For 9 crystals of space group C222, the maximum zone-centre phonon frequency without LO shift and longitudinal speed of sound were calculated with PET-MAD-S 1.6. The calculations were run in UPET 0.3.1, and the results are collected in the table below. The mean atomic mass is determined by the formula and does not depend on the calculations.

| crystal | max. phonon at Γ, no LO shift (cm⁻¹) | mean atomic mass (u) | longitudinal speed of sound (km/s) |
|---|---|---|---|
| Ti2TaGe6 | 281.1 | 79.2 | 5.3 |
| In8CuAg3 | 182.1 | 108.8 | 3.1 |
| Zr3HfO8 | 801.1 | 48.3 | 6.2 |
| Ta2NbGe6 | 252.3 | 99.0 | 5.4 |
| V2H | 1479.4 | 34.3 | 6.0 |
| TiNb2Si6 | 382.7 | 44.7 | 8.1 |
| Ti2VGe6 | 292.1 | 64.7 | 5.7 |
| Ti2NbGe6 | 280.1 | 69.4 | 5.7 |
| Ti2TaVSi8 | 440.2 | 46.0 | 7.5 |

The maximum zone-centre phonon frequency without LO shift ranges from 182.1 cm⁻¹ for In8CuAg3 to 1479.4 cm⁻¹ for V2H. The table shows a tendency for the maximum zone-centre phonon frequency without LO shift to decrease as the mean atomic mass increases. The tendency does not hold for Zr3HfO8 and TiNb2Si6: Zr3HfO8 has the higher mean atomic mass, 48.3 u against 44.7 u, but a higher maximum zone-centre phonon frequency without LO shift, 801.1 cm⁻¹ against 382.7 cm⁻¹. Averaged over the 4 crystals that contain germanium, the maximum zone-centre phonon frequency without LO shift is 276.4 cm⁻¹. The remaining crystals average 657.1 cm⁻¹. The series Ti2VGe6 292.1 cm⁻¹, Ti2NbGe6 280.1 cm⁻¹, Ti2TaGe6 281.1 cm⁻¹ shows no steady trend in the maximum zone-centre phonon frequency without LO shift as one element moves down its group.